This table covers 12 crystals that contain tin. The formation energy and volume per atom shown for each were calculated with r2SCAN, with VASP as the code.

\begin{tabular}{lrrr}
\hline
crystal & structure & formation energy (eV/atom) & volume per atom (Å³) \\
\hline
BaSrHfSnO6 & P4\_2/m & -3.13 & 13.91 \\
KSnBi & P6\_3mc & -0.35 & 38.80 \\
Cd3SnO & Pm-3m & -0.20 & 20.30 \\
InW6Sn & Pm-3 & 0.39 & 16.73 \\
SnSiO4 & P2\_1/c & -2.31 & 9.79 \\
BaAu2Sn2 & P4/nmm & -0.65 & 26.35 \\
Zn3Sn3As4 & P-42m & 0.17 & 25.56 \\
SiSn3 & I-42d & 0.29 & 24.66 \\
Th2Sn3Bi3 & R-3m & -0.37 & 28.62 \\
Si8GeSn2C & Cm & 0.35 & 21.84 \\
HfSnPb2O6 & Fm-3m & -2.22 & 13.77 \\
Sn3C5 & P-43m & 1.15 & 12.98 \\
\hline
\end{tabular}

For this set of crystals, knowing the volume per atom tells us little about the formation energy. The mean volume per atom is 14.44 Å³ for the group of 4 crystals that contain oxygen, against 24.44 Å³ outside that group.